Crystals of space group R3m that contain platinum and their elastic constant C11, bulk modulus and longitudinal speed of sound

The table lists the elastic constant C11, bulk modulus and longitudinal speed of sound of 17 crystals of space group R3m that contain platinum, calculated with EAM in LAMMPS. The mean atomic mass listed in the table is obtained from the formula and does not depend on the calculations.

| crystal | C11 (GPa) | bulk modulus (GPa) | mean atomic mass (u) | longitudinal speed of sound (km/s) |
|---|---|---|---|---|
| Al2Cu4Pt | 147 | 97.6 | 72 | 3.96 |
| AlCu3Pt | 168 | 105.6 | 83 | 3.75 |
| NiCu2Pt | 224 | 141.9 | 95 | 3.98 |
| CoCu2Pt | 226 | 144.2 | 95 | 3.99 |
| Cu2AgPt | 228 | 141.6 | 108 | 3.89 |
| Co2Cu2Pt | 239 | 150.9 | 88 | 4.25 |
| Fe2NiPt | 246 | 151.5 | 91 | 4.09 |
| Fe3Ni3Pt | 249 | 149.3 | 77 | 4.42 |
| Fe2Co2Pt | 250 | 156.6 | 85 | 4.29 |
| CoNi2Pt | 279 | 179.6 | 93 | 4.49 |
| FeNiPdPt | 280 | 177.1 | 104 | 4.37 |
| Co2NiPt | 281 | 183.9 | 93 | 4.50 |
| Ni2PdPt | 283 | 187.0 | 105 | 4.44 |
| Co3Ni3Pt | 286 | 180.0 | 78 | 4.84 |
| CoNi2Pt2 | 295 | 196.7 | 113 | 4.25 |
| CoCuPt2 | 299 | 192.6 | 128 | 4.11 |
| AlCoPt2 | 308 | 199.3 | 119 | 4.50 |

Elastic constant C11 and bulk modulus are positively correlated in this set: crystals whose elastic constant C11 is higher mostly have a higher bulk modulus. The trend does not hold for Cu2AgPt and NiCu2Pt. Although the elastic constant C11 of Cu2AgPt, 228 GPa, is higher than that of NiCu2Pt, 224 GPa, the bulk modulus of Cu2AgPt (141.6 GPa) is lower than that of NiCu2Pt (141.9 GPa). Separating the 7 crystals that contain copper from the others gives mean elastic constants C11 of 219 GPa and 276 GPa, respectively. The elastic constant C11 ranges from 147 GPa for Al2Cu4Pt to 308 GPa for AlCoPt2.